Computed mean nearest-neighbour distance, density of states near the Fermi level and interlayer binding energy of sheets that contain tellurium

Here we have 9 sheets that contain tellurium, and for each of them the mean nearest-neighbour distance, density of states near the Fermi level and interlayer binding energy as calculated with PBE+D3(BJ). The calculations were run in GPAW.

| crystal | form | mean nearest-neighbour distance (Å) | DOS within 0.2 eV of the Fermi level (states/eV per atom) | binding energy of the two layers (J/m²) |
|---|---|---|---|---|
| Pt2TeS | turned 180°, S over Pt | 2.4652 | 0.540 | 0.8368 |
| TiTeSe | parallel, Se over Ti | 2.6092 | 0.437 | 0.4789 |
| HfTeS | parallel, Te over Hf | 2.6528 | 0.215 | 0.3782 |
| VTe2 | parallel, Te over a deeper Te | 2.6735 | 0.672 | 0.5889 |
| ZrTeSe | turned 180°, Se over Se | 2.7491 | 0.266 | 0.4133 |
| TiTe2 | parallel, Te over Ti | 2.7523 | 0.485 | 0.5111 |
| Tl2GePbTe2 | turned 180°, Te over Pb | 2.8147 | 0.099 | 0.3837 |
| HfTe2 | parallel, Te over a deeper Te | 2.8733 | 0.274 | 0.5010 |
| ZrTe2 | turned 180°, Te over Te | 2.8862 | 0.307 | 0.3210 |

The highest density of states near the Fermi level in the table belongs to VTe2, at 0.672 states/eV per atom, and the lowest to Tl2GePbTe2, at 0.099 states/eV per atom. If we compare the interlayer binding energy with the density of states near the Fermi level, we find that the two rise together for the most part. ZrTeSe does not fit this tendency: its interlayer binding energy is higher than that of ZrTe2 (0.4133 J/m² against 0.3210 J/m²), yet its density of states near the Fermi level is lower (0.266 states/eV per atom against 0.307 states/eV per atom).